Elastic constant C33 and band gap, crystals of four elements

For 11 crystals of four elements, elastic constant C33 and band gap as calculated with PBE using the unnamed code.

| crystal | structure | C33 (GPa) | band gap (eV) |
|---|---|---|---|
| Lu2AlGaO6 | R3 | 170.6 | 4.061 |
| Cs2PtBr3Cl3 | R3m | 15.1 | 1.752 |
| ZnHgSiSe4 | I-4 | 46.2 | 1.175 |
| Mg2Zn3Te3Se2 | R3m | 79.8 | 0.685 |
| LiGe2BiO6 | P4/mmm | 258.1 | 0.535 |
| MgPb2Te2Se | P-3m1 | 67.7 | 0.476 |
| Al2InSbP2 | P3m1 | 123.6 | 0.432 |
| K2TaSbO6 | P4/mmm | 362.3 | 0.389 |
| InFe2Co4Sb | R-3m | 276.1 | 0.000 |
| AlGaIn5N7 | R3m | 272.8 | 0.000 |
| BaSrNb2O6 | P4/mmm | 319.2 | 0.000 |

Band gap tends to fall as elastic constant C33 rises in this table. For Lu2AlGaO6 the elastic constant C33 is higher than for MgPb2Te2Se (170.6 GPa, 67.7 GPa), but the band gap is larger (4.061 eV, 0.476 eV).

The tendency also fails for LiGe2BiO6 and Al2InSbP2: with a higher elastic constant C33 than Al2InSbP2 (258.1 GPa against 123.6 GPa), LiGe2BiO6 still has a larger band gap (0.535 eV against 0.432 eV). Of all entries, K2TaSbO6 has the highest elastic constant C33 and Cs2PtBr3Cl3 the lowest elastic constant C33, with 362.3 GPa and 15.1 GPa. Crystals that contain selenium (3 of them) average 64.6 GPa in elastic constant C33, against 224.7 GPa for the others.